For 10 crystals that contain boron, the longitudinal speed of sound, transverse speed of sound and basal-plane phonon-limited resistivity at 300 K were calculated with PBEsol using the unnamed code, and the results are collected in the following table.

| crystal | longitudinal speed of sound (km/s) | transverse speed of sound (km/s) | basal-plane phonon-limited resistivity at 300 K (μΩ cm) |
|---|---|---|---|
| HfTiB2 (P4/mmm) | 6.0 | 3.312 | 10.4 |
| NbB2 (P6/mmm) | 9.2 | 5.607 | 8.6 |
| WMoB (P3m1) | 6.3 | 3.614 | 14.5 |
| TiVB2 (P4/mmm) | 8.8 | 5.028 | 7.3 |
| TiNbB (P3m1) | 6.3 | 3.334 | 28.0 |
| VB2 (P6/mmm) | 11.1 | 6.996 | 8.5 |
| Zr2RuB (P6_3/mmc) | 5.4 | 2.437 | 62.2 |
| MgB2 (P6/mmm) | 10.8 | 6.662 | 6.0 |
| YB2 (P6/mmm) | 8.7 | 5.575 | 12.1 |
| TaB2 (P6/mmm) | 7.0 | 4.141 | 9.6 |

The basal-plane phonon-limited resistivity at 300 K and the longitudinal speed of sound tend to move in opposite directions: most crystals with a higher basal-plane phonon-limited resistivity at 300 K have a lower longitudinal speed of sound. A case that does not fit is that of WMoB and HfTiB2. The basal-plane phonon-limited resistivity at 300 K is 14.5 μΩ cm for WMoB and 10.4 μΩ cm for HfTiB2, and the longitudinal speed of sound is 6.3 km/s and 6.0 km/s, so the crystal with the higher basal-plane phonon-limited resistivity at 300 K here has the higher longitudinal speed of sound.